Outward shift of the neighbours and defect formation energy in nickel vacancies in crystals that contain platinum

The table below lists the outward shift of the neighbours and defect formation energy of 12 nickel vacancies in crystals that contain platinum. I calculated all values with PET-OMat-S in UPET 0.3.1.

\begin{tabular}{lrrrr}
\hline
crystal & crystal structure & defect & mean outward shift of neighbours (Å) & defect formation energy (eV) \\
\hline
NiPt & P4/mmm & Ni vacancy, cell of 31 atoms & -0.02 & 0.911 \\
NiPtSi & half-Heusler & Ni vacancy, cell of 23 atoms & -0.04 & 1.114 \\
Al4NiPt3 & R3 & Ni vacancy, cell of 31 atoms & 0.00 & 1.197 \\
Ni2Pt & Immm & Ni vacancy, cell of 26 atoms & -0.02 & 1.230 \\
Ni3Pt & Cu3Au type & Ni vacancy, cell of 31 atoms & -0.02 & 1.257 \\
FeNi6Pt & P4/mmm & Ni vacancy (next to 8 Ni and 4 Pt), cell of 31 atoms & -0.02 & 1.272 \\
FeNiPt2 & P4/mmm & Ni vacancy, cell of 31 atoms & -0.02 & 1.410 \\
Ni3Pt5Si6Ge2 & Pm & Ni vacancy (site 2 of 3), cell of 31 atoms & -0.05 & 1.454 \\
Fe3CoNi3Pt5 & P2/m & Ni vacancy (next to 1 Co, 4 Fe and 7 Pt), cell of 23 atoms & -0.01 & 1.548 \\
NiPtSi2 & Pmc2\_1 & Ni vacancy, cell of 31 atoms & -0.07 & 1.778 \\
Ni3PtSi4 & Pmc2\_1 & Ni vacancy (site 1 of 3), cell of 31 atoms & -0.15 & 1.959 \\
Ni2PtIrSi4 & Pm & Ni vacancy (site 1 of 2), cell of 31 atoms & -0.01 & 2.027 \\
\hline
\end{tabular}

Of all the crystals in the table, the Ni vacancy in Ni2PtIrSi4 has the highest defect formation energy, 2.027 eV. The lowest defect formation energy, 0.911 eV, belongs to the Ni vacancy in NiPt. Here the outward shift of the neighbours and the defect formation energy appear to go their own ways. Averaging the defect formation energy gives 1.666 eV for the 5 crystals that contain silicon and 1.261 eV for all the others. The defects carry no charge, and their energies refer to atoms exchanged with the pure elements.